This table lists the formation energy and mean nearest-neighbour distance of 12 crystals of three elements, as calculated with PET-OMAD-S in UPET. The mean atomic mass is not a calculated result but follows from the formula.

```
crystal           formation energy (eV/atom)  mean atomic mass (u)  mean nearest-neighbour distance (Å)
In2B5P7 (R3m)                        −0.1159                 35.75                               2.0506
NbAgN2 (R-3m)                        −0.4444                 57.20                               2.0681
ZrTi4N5 (I4/m)                       −1.9253                 35.27                               2.0852
HfTaN2 (C2/m)                        −1.3411                 96.86                               2.2279
ZnCdSe2 (P-4m2)                      −0.6072                 83.93                               2.4993
LiW6Se8 (R-3)                        −0.4515                116.12                               2.5331
HfTaSi4 (F222)                       −0.5868                 78.63                               2.5829
ZrMoGe2 (R-3m)                       −0.2322                 83.11                               2.5839
Zn3Pt3Sn2 (Pmm2)                     −0.2943                127.35                               2.6501
CdPbSe2 (Cm)                         −0.4960                119.39                               2.8716
Pb2SeS (Pmm2)                        −0.5291                131.36                               2.9787
BaSrBi6 (P4/mmm)                     −0.5206                184.85                               3.5197
```

In these data, mean atomic mass and formation energy do not appear to be related in any clear way. The 3 crystals that contain nitrogen have a mean formation energy of −1.2369 eV/atom, the others one of −0.4260 eV/atom. In2B5P7 and ZrTi4N5 have nearly the same mean atomic mass (35.75 u and 35.27 u) but clearly different formation energy, −0.1159 eV/atom against −1.9253 eV/atom. Formation energy ranges from −1.9253 eV/atom for ZrTi4N5 to −0.1159 eV/atom for In2B5P7.